### Substitution energy and density of states near the Fermi level across zinc-doped crystals

Below are 18 zinc-doped crystals with their substitution energy and density of states near the Fermi level, calculated with r2SCAN using GPAW.

```
crystal   crystal structure                      defect  substitution energy (eV)  DOS within 0.4 eV of the Fermi level (states/eV per atom)
WSi2                 I4/mmm  Zn-doped, cell of 27 atoms                      4.01                                                       0.16
MnB2                 P6/mmm  Zn-doped, cell of 24 atoms                      2.82                                                       0.17
B4AsN3                 Pmm2  Zn-doped, cell of 32 atoms                      1.84                                                       0.03
Co3NiSi8              Pm-3m  Zn-doped, cell of 24 atoms                      1.10                                                       0.33
NaAlSi               P4/nmm  Zn-doped, cell of 24 atoms                      0.96                                                       0.22
CoNiSi4                R-3m  Zn-doped, cell of 24 atoms                      0.93                                                       0.25
Li2GaIr               F-43m  Zn-doped, cell of 32 atoms                      0.88                                                       0.27
AlB2                 P6/mmm  Zn-doped, cell of 24 atoms                      0.74                                                       0.12
LiMgPtSn              F-43m  Zn-doped, cell of 32 atoms                      0.71                                                       0.24
Nb2AlC             P6_3/mmc  Zn-doped, cell of 32 atoms                      0.70                                                       0.36
Zr6AlSn                Pm-3  Zn-doped, cell of 32 atoms                      0.62                                                       1.11
BaMg2Tl             Heusler  Zn-doped, cell of 32 atoms                      0.59                                                       0.37
TiNbAl6              P4/mmm  Zn-doped, cell of 32 atoms                      0.55                                                       0.33
CaPt2           cubic Laves  Zn-doped, cell of 24 atoms                      0.32                                                       0.52
CaAl2           cubic Laves  Zn-doped, cell of 24 atoms                      0.24                                                       0.49
Al5Ag                  C2/m  Zn-doped, cell of 36 atoms                      0.15                                                       0.35
Nb                      bcc  Zn-doped, cell of 32 atoms                      0.02                                                       1.29
Li4Mg3Cd               R-3m  Zn-doped, cell of 32 atoms                     −0.05                                                       0.34
```

The range of substitution energy runs from −0.05 eV for Zn-doped Li4Mg3Cd up to 4.01 eV for Zn-doped WSi2. Ordering the crystals by rising substitution energy puts them roughly in order of falling density of states near the Fermi level. Zn-doped Zr6AlSn and Zn-doped Li4Mg3Cd run the other way. The substitution energy of Zn-doped Zr6AlSn, at 0.62 eV, is higher than the −0.05 eV of Zn-doped Li4Mg3Cd, yet the density of states near the Fermi level of Zn-doped Zr6AlSn is higher, at 1.11 states/eV per atom against 0.34 states/eV per atom. In the table, 4 crystals contain silicon. Their mean substitution energy is 1.75 eV, compared with 0.72 eV for the rest.

All defects here are neutral, and their energies assume atoms are exchanged with the pure elements.